Crystals that contain tellurium: band gap and density

This screening covers 10 crystals that contain tellurium. For each crystal, the band gap and density were computed at the PBE+D3 level using Quantum ESPRESSO.

| crystal | structure | band gap (eV) | density (g/cm³) |
|---|---|---|---|
| InTe | P6_3/mmc | 0.196 | 5.53 |
| ZnCdTe2 | P-4m2 | 0.864 | 5.70 |
| HgTe | NiAs type | 0.000 | 9.60 |
| Zn3CdTe4 | P-43m | 1.043 | 5.67 |
| Hg2TeSe | R3m | 0.000 | 7.82 |
| MgZnCdTe3 | P3m1 | 1.065 | 5.04 |
| Sb2Te3 | R-3m | 0.000 | 6.41 |
| Zn4HgTe5 | Imm2 | 0.676 | 6.15 |
| MgZnTe2 | P-4m2 | 1.621 | 4.65 |
| La2TeS2 | I4/mmm | 1.132 | 5.24 |

The band gap generally decreases with increasing density. This holds for most, though not necessarily all, of the crystals. The trend does not hold for ZnCdTe2 and InTe. ZnCdTe2 has a higher density than InTe (5.70 g/cm³ and 5.53 g/cm³). Its band gap of 0.864 eV is still larger than the 0.196 eV of InTe.

Of all crystals listed, HgTe has the highest density (9.60 g/cm³). MgZnTe2 has the lowest density (4.65 g/cm³). Of the crystals listed, 3 contain mercury. These have a mean density of 7.86 g/cm³, compared with 5.46 g/cm³ for the remainder.